Table of bulk modulus and Debye temperature for crystals of space group Pmn2_1

This page collects calculated bulk modulus and Debye temperature for 13 crystals of space group Pmn2_1. The calculations used PET-MAD-S 1.6 in UPET 0.3.1.

```
crystal     bulk modulus (GPa)  elastic Debye temperature (K)
IrBiS                      128                         303.97
CdHgS2                      57                         173.18
ZrTiSi2                    132                         555.67
In3AsP2                     62                         263.63
In2TeS                      26                         185.60
LiBiPCl                     22                         200.42
Ca2Cl3F                     30                         315.84
CuAgPdSn                   106                         205.20
Pd2SiSn                    113                         299.20
IrAsS                      152                         397.28
Mg2GaAgSe4                  50                         226.60
IrSbS                      127                         347.63
OsBiP                      147                         345.09
```

The Debye temperature ranges from 173.18 K for CdHgS2 to 555.67 K for ZrTiSi2. A higher bulk modulus mostly goes with a higher Debye temperature here. An example against the trend: CuAgPdSn has a bulk modulus of 106 GPa, Ca2Cl3F one of 30 GPa. The Debye temperature of CuAgPdSn is 205.20 K, which is lower than 315.84 K for Ca2Cl3F.